The table below lists the effective electron mass and band gap of 11 crystals of four elements, all of which I calculated with r2SCAN+rVV10 in VASP 6.6.1. Before these calculations I relaxed the crystal structures with a different method, PBEsol.

| crystal | electron mass (mₑ) | band gap (eV) |
|---|---|---|
| BaSrHf2O6 (Amm2) | 0.5 | 4.25 |
| ScInSi2O7 (C2/c) | 0.5 | 4.24 |
| Pb2SeSO6 (Pm) | 0.6 | 3.44 |
| SrLaInO4 (I4mm) | 0.7 | 3.27 |
| Na2TeBr3Cl3 (R3m) | 0.5 | 2.25 |
| LaLuMgS4 (I4mm) | 0.5 | 2.02 |
| K2LiVS4 (Fddd) | 1.7 | 1.78 |
| YAl2InN4 (P-42m) | 0.2 | 1.76 |
| Ba2ScTaO6 (Pmm2) | 0.5 | 1.55 |
| LaLuMgSe4 (I4mm) | 0.6 | 1.45 |
| Sn4TeSeS6 (R3m) | 0.4 | 0.42 |

No crystal here exceeds the band gap of BaSrHf2O6, which is 4.25 eV, and none falls below that of Sn4TeSeS6, which is 0.42 eV. I find no clear connection between band gap and effective electron mass among these crystals. The band gap hardly differs between K2LiVS4 (1.78 eV) and YAl2InN4 (1.76 eV), yet the effective electron mass does: 1.7 mₑ against 0.2 mₑ. Taking only the 5 crystals that contain oxygen, I get a mean band gap of 3.35 eV. For the rest the mean is 1.61 eV. Calculations of this kind do not show whether all of these crystals can be made, and some of them exist only on paper.